## Calculated density, formation energy and volume per atom for crystals that contain tellurium

Take 16 crystals that contain tellurium. Their density, formation energy and volume per atom were worked out with LDA in Quantum ESPRESSO, and that is what the table shows. The mean atomic mass column is different from the others, since it comes straight from the formula rather than from any calculation.

```
crystal               density (g/cm³)  formation energy (eV/atom)  mean atomic mass (u)  volume per atom (Å³)
In2Te3 (Cc)                     6.048                       -0.24                   122                  33.6
K2AlInTe4 (I-42m)               4.967                       -0.74                    91                  30.5
Na2Te (antifluorite)            3.197                       -0.92                    58                  30.0
Au2HgSiTe4 (I-42m)              7.917                        0.02                   142                  29.7
Ga2Te3 (Cc)                     5.889                       -0.25                   104                  29.5
Pb3TeSeS (P3m1)                 8.465                       -0.49                   143                  28.1
Sn3TeSe2 (P-3m1)                6.568                       -0.38                   107                  27.0
ZnTe (zinc blende)              5.940                       -0.38                    96                  27.0
In2TeS (Fmmm)                   6.081                       -0.34                    97                  26.6
PdPtTe2Se2 (P2/m)               9.201                       -0.34                   119                  21.5
CoTe2 (CdI2 type)               8.193                       -0.20                   105                  21.2
MoTeS (P6_3mc)                  7.059                       -0.62                    85                  20.0
HfMoTeS3 (P3m1)                 6.944                       -0.98                    83                  19.9
Zr6FeTeS (P-6)                  7.557                       -0.78                    85                  18.6
Li5GaTeN2 (P4/mmm)              3.259                       -0.63                    29                  14.7
MoTeO6 (P4mm)                   4.751                       -1.44                    40                  14.0
```

If you run down the column, Au2HgSiTe4 has the highest formation energy at 0.02 eV/atom, and MoTeO6 has the lowest at -1.44 eV/atom. Looking across the table, a higher mean atomic mass tends to come with a higher formation energy. Compare Pb3TeSeS with Ga2Te3. The mean atomic mass is higher for Pb3TeSeS (143 u against 104 u), but the formation energy of Pb3TeSeS is lower (-0.49 eV/atom against -0.25 eV/atom).